Distance to the site's neighbours, change in volume per atom and substitution energy across a set of point defects in crystals that contain hafnium

The values in this table were calculated, not taken from elsewhere: distance to the site's neighbours, change in volume per atom and substitution energy for 10 point defects in crystals that contain hafnium, from PBEsol runs in the unnamed code.

```
crystal     crystal structure                      defect  mean distance to neighbours (Å)  change in volume (%)  substitution energy (eV)
ZrHf3O8                 P-42m  In-doped, cell of 48 atoms                           2.1007                 0.832                       7.9
Hf3N4                   I-43d  Pt-doped, cell of 28 atoms                           2.3220                 1.408                       7.7
Hf6O                    P-31c   C-doped, cell of 42 atoms                           2.2407                 0.429                       3.9
ZrHf2TiO8               P-42m  La-doped, cell of 48 atoms                           2.4136                 2.889                       2.9
HfPbO3                   Pbam  In-doped, cell of 40 atoms                           2.2953                −1.002                       0.9
Ba3HfTi2O9               Cmm2   F-doped, cell of 30 atoms                           2.1204                −0.260                       0.4
Hf4WC5                   R-3m  Zr-doped, cell of 30 atoms                           2.3105                 0.350                       0.1
HfTiSi4                  F222  Mo-doped, cell of 36 atoms                           2.6687                −1.635                       0.0
Hf5Te4                   I4/m   P-doped, cell of 27 atoms                           2.6737                −1.148                      −0.5
Hf2AgSb3                P-4m2   Y-doped, cell of 24 atoms                           3.0931                 1.820                      −0.8
```

Crystals with a larger distance to the site's neighbours mostly had a lower substitution energy. Pt-doped Hf3N4 and F-doped Ba3HfTi2O9 did not fit this. The distance to the site's neighbours of Pt-doped Hf3N4 was larger (2.3220 Å against 2.1204 Å), but its substitution energy was higher, 7.7 eV against 0.4 eV. La-doped ZrHf2TiO8 and Zr-doped Hf4WC5 broke the trend as well: La-doped ZrHf2TiO8 had the larger distance to the site's neighbours (2.4136 Å against 2.3105 Å), yet its substitution energy was higher than that of Zr-doped Hf4WC5 (2.9 eV against 0.1 eV). In-doped ZrHf3O8 had the highest substitution energy in the table (7.9 eV), and Y-doped Hf2AgSb3 had the lowest substitution energy (−0.8 eV). These were neutral defects, and the energies assumed atoms exchanged with the pure elements.